Calculated minimum direct gaps for crystals that contain nitrogen

BLYP calculations in Quantum ESPRESSO gave the minimum direct gaps listed here for 14 crystals that contain nitrogen. The structures used here came from an earlier relaxation with r2SCAN. Mean atomic masses were taken from the formulas and were not a result of the calculations.

```
crystal           minimum direct gap (eV)  mean atomic mass (u)
GaAlN2 (P-4m2)                       2.99                 31.18
GaAlN2 (P3m1)                        3.02                 31.18
GaAlN2 (I-42d)                       3.06                 31.18
Ge2SiN4 (P2_1/m)                     3.06                 32.77
AlGa2N3 (P3m1)                       2.46                 34.74
Sc5InN6 (C2/m)                       0.64                 35.30
SiGe5N8 (Pm)                         2.60                 35.95
InAlN2 (R3m)                         0.95                 42.45
InAlN2 (I-42d)                       1.49                 42.45
InAlN2 (P3m1)                        0.70                 42.45
AlGaIn4N6 (P3m1)                     0.34                 53.34
La2Y2N3F3 (Pm)                       2.23                 55.46
NaTaN2 (R-3m)                        1.91                 57.99
La2In2N3F3 (Pm)                      1.47                 60.65
```

Although Sc5InN6 and SiGe5N8 were close in mean atomic mass (35.30 u, 35.95 u), their minimum direct gap was not: 0.64 eV for Sc5InN6, 2.60 eV for SiGe5N8. In most pairs of crystals, the one with the higher mean atomic mass had the smaller minimum direct gap. Against this tendency, La2Y2N3F3 had a higher mean atomic mass than Sc5InN6 (55.46 u and 35.30 u) but a larger minimum direct gap (2.23 eV and 0.64 eV).